For 10 crystals that contain platinum, we calculated Poisson's ratio and density with PBEsol as implemented in VASP 6.6.1, and the results are collected below.

| crystal | structure | Poisson's ratio | density (g/cm³) |
|---|---|---|---|
| K2PtH6 | Fm-3m | 0.274 | 3.5 |
| Rb2PtH6 | Fm-3m | 0.298 | 4.1 |
| Na2PtH6 | Fm-3m | 0.229 | 4.3 |
| YPtAs | half-Heusler | 0.350 | 9.4 |
| LuPtSb | half-Heusler | 0.295 | 12.2 |
| Fe3Pt | Cu3Au type | 0.348 | 12.2 |
| Cr2Pd5Pt | I4/mmm | 0.307 | 12.2 |
| PtS | rock salt | 0.407 | 12.3 |
| Cu2AgPt | Pmm2 | 0.384 | 12.9 |
| CuPt7 | Fm-3m | 0.353 | 20.3 |

There is a clear tendency in the table for a higher density to come with a higher Poisson's ratio. Look at LuPtSb and YPtAs to see that the rule is not strict: LuPtSb has a higher density (12.2 g/cm³ against 9.4 g/cm³), but a lower Poisson's ratio (0.295 against 0.350). Look at Na2PtH6 0.229, K2PtH6 0.274, Rb2PtH6 0.298: a single element moves down its group, and the Poisson's ratio goes up every time. For the Poisson's ratio, the extremes are PtS (0.407) and Na2PtH6 (0.229).